Exercise: net spin moments per atom for a set of crystals that contain tin

Consider the following 11 crystals that contain tin. Their net spin moments per atom were calculated using VASP at the r2SCAN level, and the results are given in the table. It should be borne in mind that the atomic positions and cell shapes come from a prior relaxation with PBE+U. We should add that the mean atomic mass comes from the formula of each crystal rather than from the calculations.

| crystal | mean atomic mass (u) | net moment per atom (μB) |
|---|---|---|
| V2SnPbO7 (Ima2) | 49 | 0.00 |
| HfV2SnO8 (I-42m) | 44 | 0.17 |
| Mn2SnO4 (Imma) | 42 | 0.00 |
| CrSnBO5 (P3_121) | 33 | 0.12 |
| Na2Mn3SnO8 (Cmc2_1) | 33 | 0.79 |
| LiNiSn2O6 (C2/c) | 40 | 0.10 |
| Mn3SnO7 (P2_1/m) | 36 | 0.92 |
| LaVSn2O7 (Cmme) | 49 | 0.00 |
| Mn3NiSn2O8 (Imma) | 42 | 0.21 |
| MnSnBO4 (Pnma) | 35 | 0.57 |
| FeSnAs2O8 (C2/m) | 38 | 0.34 |

Crystals with a higher mean atomic mass tend, on the whole, to have a smaller net spin moment per atom. This does not hold for every pair. Although the mean atomic mass of FeSnAs2O8 (38 u) is higher than that of CrSnBO5 (33 u), the net spin moment per atom of FeSnAs2O8 is larger: 0.34 μB against 0.12 μB. Of the crystals listed, 5 contain manganese. Their mean net spin moment per atom is 0.50 μB, against 0.12 μB for the others.